We use MACE with MACE-MPA-0 to calculate the density and mean nearest-neighbour distance of 13 crystals of space group P2_1 that contain silicon. The table shows the results. Unlike the other columns, the mean atomic mass is not a calculated result but follows from the formula.

```json
[
  {"crystal": "SiCO4", "density (g/cm³)": 2.59, "mean atomic mass (u)": 17.35, "mean nearest-neighbour distance (Å)": 1.424},
  {"crystal": "SiO2", "density (g/cm³)": 2.11, "mean atomic mass (u)": 20.03, "mean nearest-neighbour distance (Å)": 1.620},
  {"crystal": "Si3GeC2", "density (g/cm³)": 3.74, "mean atomic mass (u)": 30.15, "mean nearest-neighbour distance (Å)": 1.999},
  {"crystal": "CrFeSi2", "density (g/cm³)": 5.78, "mean atomic mass (u)": 41.00, "mean nearest-neighbour distance (Å)": 2.292},
  {"crystal": "FeNiSi2", "density (g/cm³)": 6.61, "mean atomic mass (u)": 42.68, "mean nearest-neighbour distance (Å)": 2.294},
  {"crystal": "Co3NiSi4", "density (g/cm³)": 6.67, "mean atomic mass (u)": 43.48, "mean nearest-neighbour distance (Å)": 2.324},
  {"crystal": "SiPbO4", "density (g/cm³)": 5.17, "mean atomic mass (u)": 49.88, "mean nearest-neighbour distance (Å)": 1.784},
  {"crystal": "SiGe", "density (g/cm³)": 4.23, "mean atomic mass (u)": 50.36, "mean nearest-neighbour distance (Å)": 2.431},
  {"crystal": "CrMoSi2", "density (g/cm³)": 6.12, "mean atomic mass (u)": 51.03, "mean nearest-neighbour distance (Å)": 2.411},
  {"crystal": "NiPdSi2", "density (g/cm³)": 7.24, "mean atomic mass (u)": 55.32, "mean nearest-neighbour distance (Å)": 2.405},
  {"crystal": "Ni3PtSi4", "density (g/cm³)": 7.74, "mean atomic mass (u)": 60.44, "mean nearest-neighbour distance (Å)": 2.320},
  {"crystal": "Ru2SiSn", "density (g/cm³)": 9.37, "mean atomic mass (u)": 87.23, "mean nearest-neighbour distance (Å)": 2.487},
  {"crystal": "Ru2SiPb", "density (g/cm³)": 10.92, "mean atomic mass (u)": 109.36, "mean nearest-neighbour distance (Å)": 2.489}
]
```

Crystals with a higher density tend to have a higher mean atomic mass as well. FeNiSi2 does not follow this trend. Its density is higher than that of SiGe (6.61 g/cm³ against 4.23 g/cm³), but its mean atomic mass is lower (42.68 u against 50.36 u). Although its atoms are heavier, SiGe is less dense than FeNiSi2 because each atom occupies more space (19.7 Å³ compared with 10.7 Å³). Density equals mean atomic mass over volume per atom, so this difference decides the result. Co3NiSi4 and CrMoSi2 also break the trend. The density of Co3NiSi4 is higher (6.67 g/cm³ versus 6.12 g/cm³), yet Co3NiSi4 has a lower mean atomic mass, 43.48 u against 51.03 u. In CrMoSi2 the atoms are heavier than in Co3NiSi4, but they also have more room, at 13.8 Å³ per atom against 10.8 Å³. Density is mean atomic mass divided by volume per atom, so the larger volume makes CrMoSi2 the less dense of the two.